### Crystals of space group R-3m: volume per atom and density

The table lists the volume per atom and density of 17 crystals of space group R-3m, calculated with PBE in the unnamed code. The calculations do not provide the mean atomic mass. It is obtained from the formula of each crystal.

| crystal | mean atomic mass (u) | volume per atom (Å³) | density (g/cm³) |
|---|---|---|---|
| Li3H8 | 2.6 | 7.0 | 0.62 |
| Al2BN3 | 17.8 | 11.8 | 2.50 |
| B2N | 11.9 | 7.0 | 2.82 |
| KBr | 59.5 | 33.1 | 2.99 |
| In3B2As | 73.5 | 37.1 | 3.29 |
| AsSe2 | 77.6 | 24.6 | 5.23 |
| Mn2SbN3 | 45.6 | 14.2 | 5.33 |
| KRu | 70.1 | 19.8 | 5.88 |
| HfB4 | 44.3 | 11.6 | 6.38 |
| Si3Bi2Te2 | 108.2 | 25.3 | 7.10 |
| Cu | 63.5 | 12.0 | 8.81 |
| Hf3Ti2N5 | 70.1 | 10.9 | 10.63 |
| HfMoC2 | 74.6 | 11.3 | 10.92 |
| AlW | 105.4 | 15.8 | 11.11 |
| Os2F | 133.2 | 13.4 | 16.53 |
| RhOs | 146.6 | 14.1 | 17.22 |
| CoRe2 | 143.8 | 13.6 | 17.50 |

CoRe2 shows the highest density, 17.50 g/cm³. At the other end, Li3H8 has the lowest density, 0.62 g/cm³. In most cases, the crystals with the higher density also have the higher mean atomic mass.

Cu and AsSe2 run against this tendency. Cu has the higher density of the two (8.81 g/cm³ against 5.23 g/cm³), yet its mean atomic mass is lower (63.5 u against 77.6 u). For AsSe2, the volume per atom is 24.6 Å³. For Cu, it is 12.0 Å³. This difference explains why AsSe2 is the less dense crystal although its atoms are heavier. Density is the mean atomic mass divided by the volume per atom. The mean density is 3.75 g/cm³ among the 4 crystals that contain boron and 9.22 g/cm³ among the others.